This table holds calculated values, not measured ones: the band gap and mean nearest-neighbour distance of 12 crystals that contain indium, obtained with PBE+D3(BJ) in the unnamed plane-wave code. The mean atomic mass is given by the formula and does not depend on the calculations.

```
crystal           structure  band gap (eV)  mean atomic mass (u)  mean nearest-neighbour distance (Å)
AlInSeS                P3m1            1.2                    63                               2.4926
Al2GaIn3Se6              Cm            1.0                    78                               2.5641
Al6In2Te2Se3S3         P3m1            0.8                    61                               2.5147
AlGa3In4Se6S2          P3m1            0.5                    77                               2.5361
InB3P2N2               Pmm2            0.5                    30                               1.6417
GaInTeS                 R3m            0.3                    86                               2.5912
In4Te3S                  Pm            0.2                   109                               2.7302
Ga3InTeS3              P3m1            0.2                    68                               2.4805
InSe            zinc blende            0.0                    97                               2.8165
InAgCl2F2              P4mm            0.0                    55                               2.4297
In2BiSb                P4mm            0.0                   140                               3.0753
InB5N6                P-6m2            0.0                    21                               1.6336
```

- As a tendency, the mean nearest-neighbour distance and the mean atomic mass rise together in this table.
- The tendency does not hold for Al6In2Te2Se3S3 and Ga3InTeS3. The mean nearest-neighbour distance of Al6In2Te2Se3S3 is 2.5147 Å and that of Ga3InTeS3 is 2.4805 Å, but the mean atomic mass of Al6In2Te2Se3S3, 61 u, is lower than the 68 u of Ga3InTeS3.
- Of all the crystals here, In2BiSb has the largest mean nearest-neighbour distance (3.0753 Å), while InB5N6 has the smallest (1.6336 Å).